### Computed volume per atom and density, crystals that contain oxygen

This table gives calculated volume per atom and density of 13 crystals that contain oxygen. The calculations were done with HSE06+D3(BJ) in the unnamed code. Mean atomic mass follows from the formula alone and is not a result of the calculations.

```
crystal           volume per atom (Å³)  mean atomic mass (u)  density (g/cm³)
PH13C16O2 (P-1)                  9.547                   8.4              1.5
GeO2 (CdI2 type)                10.632                  34.9              5.4
AlGa2InO6 (Cm)                  10.796                  37.7              5.8
NbO2 (R3m)                      11.785                  41.6              5.9
TaO2 (CdI2 type)                12.057                  71.0              9.8
GaInO3 (Cmc2_1)                 12.195                  46.5              6.3
ZrO2 (R-3m)                     13.041                  41.1              5.2
HfO2 (CdI2 type)                13.566                  70.2              8.6
TeO2 (Aea2)                     13.791                  53.2              6.4
AgCNO (P2_1/m)                  14.979                  37.5              4.2
CdHg3O4 (Pm)                    15.204                  97.3             10.6
HgO (P3_221)                    16.319                 108.3             11.0
TeCO (R3m)                      26.513                  51.9              3.2
```

No crystal in the table exceeds the density of HgO, 11.0 g/cm³, and none falls below that of PH13C16O2, 1.5 g/cm³. In general, the density increases with the mean atomic mass, though not in every case. The trend does not always hold. TeCO has a higher mean atomic mass than AlGa2InO6 (51.9 u against 37.7 u), yet its density is lower: 3.2 g/cm³ compared with 5.8 g/cm³. Although the atoms of TeCO are heavier than those of AlGa2InO6, TeCO is less dense. The reason is its larger volume per atom, 26.513 Å³ compared with 10.796 Å³. Density is mean atomic mass divided by volume per atom, so the extra volume outweighs the extra mass. Splitting the table by whether the crystals contain carbon gives a mean density of 3.0 g/cm³ for those 3 and 7.5 g/cm³ for the others.